The table lists the change in volume per atom and distance to the site's neighbours of 7 point defects in crystals that contain arsenic, as calculated with PBE in the unnamed code.

```json
[
  {"crystal": "Al2AsP", "crystal structure": "P-4m2", "defect": "Zn-doped, cell of 32 atoms", "change in volume (%)": -0.1, "mean distance to neighbours (Å)": 2.4077},
  {"crystal": "Ti4Co4SbAs3", "crystal structure": "P-43m", "defect": "Nb-doped, cell of 24 atoms", "change in volume (%)": 0.7, "mean distance to neighbours (Å)": 2.4758},
  {"crystal": "AlGa2In2As5", "crystal structure": "R3m", "defect": "Cd-doped, cell of 40 atoms", "change in volume (%)": 0.7, "mean distance to neighbours (Å)": 2.6396},
  {"crystal": "Ga3InSb2As2", "crystal structure": "P3m1", "defect": "12.5% Sn, +1.6% biaxial strain in the (0001) plane", "change in volume (%)": 0.8, "mean distance to neighbours (Å)": 2.6658},
  {"crystal": "In2SbAs", "crystal structure": "P-4m2", "defect": "Te-doped, cell of 32 atoms", "change in volume (%)": 2.3, "mean distance to neighbours (Å)": 2.9870},
  {"crystal": "AlGa2As2P", "crystal structure": "P3m1", "defect": "Te-doped, cell of 24 atoms", "change in volume (%)": 3.4, "mean distance to neighbours (Å)": 2.7079},
  {"crystal": "In6SbAs2P3", "crystal structure": "P31m", "defect": "16.7% Pb", "change in volume (%)": 3.7, "mean distance to neighbours (Å)": 2.8362}
]
```

- The largest change in volume per atom in the table is found for In6SbAs2P3 with 16.7% Pb (3.7 %), the smallest for Zn-doped Al2AsP (-0.1 %).
- The change in volume per atom is mostly larger where the distance to the site's neighbours is larger.
- An exception is formed by Te-doped In2SbAs and Te-doped AlGa2As2P: the distance to the site's neighbours of Te-doped In2SbAs (2.9870 Å) is larger than that of Te-doped AlGa2As2P (2.7079 Å), yet its change in volume per atom (2.3 %) is smaller than that of Te-doped AlGa2As2P (3.4 %).